Films with (11-20) faces, computed electron affinity, ionisation energy and band gap

The table lists electron affinity, ionisation energy and band gap for 15 films with (11-20) faces, calculated with PBE+D3 in CP2K. Before this step, each structure was relaxed with PBE.

\begin{tabular}{lrrrrr}
\hline
crystal & crystal structure & film & electron affinity (eV) & ionisation energy (eV) & band gap (eV) \\
\hline
K4ZnP2(11-20) & R-3m & 5.7 Å & 1.5 & 2.107 & 0.558 \\
Na3Li3Sb2(11-20) & P3m1 & 5.1 Å & 2.0 & 2.463 & 0.474 \\
La2SO2(11-20) & P-3m1 & 10.2 Å & 1.6 & 4.021 & 2.414 \\
Li3P(11-20) & P6\_3/mmc & 8.5 Å & 3.1 & 4.094 & 1.008 \\
CaCd2As2(11-20) & P-3m1 & 6.7 Å & 4.2 & 4.408 & 0.200 \\
CaZn2As2(11-20) & P-3m1 & 4.2 Å & 3.2 & 4.712 & 1.528 \\
Al2Ga3As3P2(11-20) & R3m & 8.0 Å & 4.1 & 5.306 & 1.168 \\
Ga2SbP(11-20) & P3m1 & 4.1 Å & 3.8 & 5.322 & 1.552 \\
ZnCdTeSe(11-20) & R3m & 6.6 Å & 3.8 & 5.337 & 1.565 \\
Cd5Te4S(11-20) & R3m & 4.6 Å & 3.5 & 5.535 & 2.074 \\
CsGeBr3(11-20) & R3m & 16.0 Å & 3.5 & 5.572 & 2.059 \\
ZnAlInO4(11-20) & R3m & 4.9 Å & 4.5 & 5.761 & 1.229 \\
MgZn3O4(11-20) & P3m1 & 6.6 Å & 4.2 & 6.002 & 1.773 \\
Al4AsP3(11-20) & R3m & 3.9 Å & 3.9 & 6.162 & 2.239 \\
Zn3CdS4(11-20) & – & 8 Å, S at the surface & 3.9 & 6.195 & 2.280 \\
\hline
\end{tabular}

As a rule, the electron affinity is larger in crystals whose ionisation energy is higher. CsGeBr3(11-20) and CaCd2As2(11-20) break the pattern. Ionisation energy: 5.572 eV for CsGeBr3(11-20), 4.408 eV for CaCd2As2(11-20). Electron affinity: 3.5 eV for CsGeBr3(11-20), 4.2 eV for CaCd2As2(11-20), so the electron affinity of CsGeBr3(11-20) is smaller.